### Comparing work function and density of states near the Fermi level among films with (110) faces that contain nitrogen

Using SIESTA 5.4.2 with LDA, the work function and density of states near the Fermi level were calculated for 6 films with (110) faces that contain nitrogen, and the results are gathered in the table.

| crystal | crystal structure | film | work function (eV) | DOS within 0.2 eV of the Fermi level (states/eV per atom) |
|---|---|---|---|---|
| TiN(110) | rock salt | 10.4 Å | 3.142 | 0.440 |
| HfN(110) | rock salt | 11.3 Å | 3.249 | 0.405 |
| AlFe2N3(110) | – | 9 Å, Al at the surface | 4.683 | 0.460 |
| Fe2NiN3(110) | – | 9 Å, Ni at the surface | 5.148 | 0.663 |
| FeN(110) | – | 9 Å, Fe at the surface | 5.326 | 0.677 |
| MnFe2N3(110) | – | 9 Å, Mn at the surface | 5.391 | 0.511 |

- The density of states near the Fermi level and the work function tend to rise together, with a higher density of states near the Fermi level generally accompanied by a larger work function.
- Still, there are departures from the trend, such as TiN(110) and HfN(110). Here TiN(110) has the higher density of states near the Fermi level, at 0.440 states/eV per atom against 0.405 states/eV per atom, while its work function is smaller, at 3.142 eV against 3.249 eV.
- At one end of the range sits MnFe2N3(110), with a work function of 5.391 eV. At the other end is TiN(110), with 3.142 eV.